**A table of density and elastic constant C44 for crystals that contain germanium**

The values in the following table, the density and elastic constant C44 of 6 crystals that contain germanium, were obtained from r2SCAN calculations in the unnamed code.

| crystal | structure | density (g/cm³) | C44 (GPa) |
|---|---|---|---|
| Ta4GeC3 | P-43m | 10.7 | 13.74 |
| LuNbSiGeO8 | I-4m2 | 6.1 | 95.90 |
| Sc2Ga4FeGe2 | I4/mmm | 6.2 | 44.70 |
| NiGe | CsCl type | 8.6 | 8.95 |
| SiGe | R-3m | 3.9 | 56.63 |
| ZnCu2GeSe4 | I-42m | 5.5 | 41.93 |

On the whole, the elastic constant C44 is lower where the density is higher, although the rule is not strict. One exception is Ta4GeC3, which has a higher density than NiGe (10.7 g/cm³ against 8.6 g/cm³) but a higher elastic constant C44 (13.74 GPa against 8.95 GPa). Although the density of LuNbSiGeO8 (6.1 g/cm³) is close to that of Sc2Ga4FeGe2 (6.2 g/cm³), their elastic constants C44 differ clearly: 95.90 GPa against 44.70 GPa.